### Computed longitudinal speed of sound, maximum zone-centre phonon frequency without LO shift and Poisson's ratio for crystals that contain indium

For 12 crystals that contain indium, the longitudinal speed of sound, maximum zone-centre phonon frequency without LO shift and Poisson's ratio were calculated with PET-OMAD-S using UPET 0.3.1, and the results are collected in the table below. The mean atomic mass requires no calculation. It is obtained from the formula of each crystal.

| crystal | structure | longitudinal speed of sound (km/s) | max. phonon at Γ, no LO shift (cm⁻¹) | mean atomic mass (u) | Poisson's ratio |
|---|---|---|---|---|---|
| ScAl2InN4 | P4mm | 7.2 | 761.8 | 34 | 0.37 |
| Ta3InC | Pm-3m | 4.5 | 704.6 | 134 | 0.37 |
| InB2P3 | I-4m2 | 6.9 | 699.3 | 38 | 0.27 |
| Sc2AlIn2N5 | R-3m | 7.5 | 648.2 | 42 | 0.26 |
| ScGaInN3 | P2_1/m | 7.0 | 628.0 | 45 | 0.28 |
| InB2Bi2As | Cm | 3.7 | 604.4 | 105 | 0.30 |
| LiIn2CuS4 | I-4 | 4.4 | 389.9 | 54 | 0.33 |
| GaIn5P6 | P31m | 4.8 | 342.4 | 69 | 0.29 |
| InP | P4_2/mnm | 4.4 | 338.2 | 73 | 0.34 |
| GaInAsP | Pmm2 | 4.6 | 315.1 | 73 | 0.29 |
| In4SbAs2P | R3m | 3.9 | 303.5 | 95 | 0.30 |
| Hf4InAg | C2/m | 3.4 | 167.1 | 156 | 0.37 |

The maximum zone-centre phonon frequency without LO shift ranges from 167.1 cm⁻¹ for Hf4InAg to 761.8 cm⁻¹ for ScAl2InN4. The longitudinal speed of sound and the maximum zone-centre phonon frequency without LO shift tend to increase together: crystals with a higher longitudinal speed of sound mostly show a higher maximum zone-centre phonon frequency without LO shift. GaInAsP departs from this tendency: its longitudinal speed of sound is higher than that of InB2Bi2As (4.6 km/s against 3.7 km/s), yet its maximum zone-centre phonon frequency without LO shift is lower (315.1 cm⁻¹ against 604.4 cm⁻¹). Among the 3 crystals that contain scandium, the maximum zone-centre phonon frequency without LO shift averages 679.3 cm⁻¹, whereas the remaining crystals average 429.4 cm⁻¹.

It should be borne in mind that these calculations cannot show whether every crystal considered here can be made. Some are known only as hypothetical structures.